## Density of states near the Fermi level and maximum shift of a host atom for a set of point defects in crystals that contain fluorine

The density of states near the Fermi level and maximum shift of a host atom of 8 point defects in crystals that contain fluorine were calculated with r2SCAN in the unnamed plane-wave code, and the results are collected in the following table.

```
crystal       crystal structure                                     defect  DOS within 0.4 eV of the Fermi level (states/eV per atom)  max. shift of a host atom (Å)
Sr2Fe2Se2OF2             I4/mmm          Fe interstitial, cell of 37 atoms                                                       0.19                          1.126
CsAgF3                   I4/mcm               Ag vacancy, cell of 29 atoms                                                       0.22                          0.464
Ta2F                       Fmmm           F interstitial, cell of 37 atoms                                                       0.57                          0.361
RbAgF3         cubic perovskite                F vacancy, cell of 34 atoms                                                       0.26                          0.294
NbFeF6                    Fm-3m               Nb vacancy, cell of 31 atoms                                                       0.24                          0.245
Ba6NO3F2                   C2/m  O vacancy (site 1 of 2), cell of 35 atoms                                                       0.26                          0.119
TiCoF6                    Fm-3m               Co vacancy, cell of 31 atoms                                                       0.26                          0.104
Ag2F                  CdI2 type                F vacancy, cell of 26 atoms                                                       0.14                          0.045
```

Neither a rising nor a falling trend of the maximum shift of a host atom with the density of states near the Fermi level can be identified in these data.